**Calculated basal-plane product of resistivity and mean free path and Drude plasma energy of crystals that contain rhodium**

The following table collects basal-plane product of resistivity and mean free path and Drude plasma energy for 8 crystals that contain rhodium. These are calculated values, obtained with r2SCAN using the unnamed code. The crystal structures were relaxed beforehand with PBEsol, a different method from the one used for these values. The mean atomic mass in the table is not a result of the calculations. It follows directly from the formula.

```
crystal,structure,mean atomic mass (u),basal-plane product of resistivity and mean free path (×10⁻¹⁶ Ω m²),Drude plasma energy (eV)
Al4CuRh,I422,45.73,9.671,6.293
Al2CuRh,P4/mmm,55.10,15.580,6.115
TiAlNiRh,P4mm,59.11,13.022,4.372
TiAlCoRh,P4mm,59.17,10.807,3.389
TiAlCuRh,P4mm,60.33,10.365,4.397
Ti2CuRh,P4mm,65.55,11.532,3.678
TiAlRhIr,P4mm,92.49,7.792,4.367
In2CuRh,P4/mmm,99.02,13.203,5.832
```

Of all the crystals listed, Al2CuRh has the largest basal-plane product of resistivity and mean free path, at 15.580 ×10⁻¹⁶ Ω m². The smallest basal-plane product of resistivity and mean free path belongs to TiAlRhIr, at 7.792 ×10⁻¹⁶ Ω m². The Drude plasma energy and the basal-plane product of resistivity and mean free path seem to vary independently of each other in this table.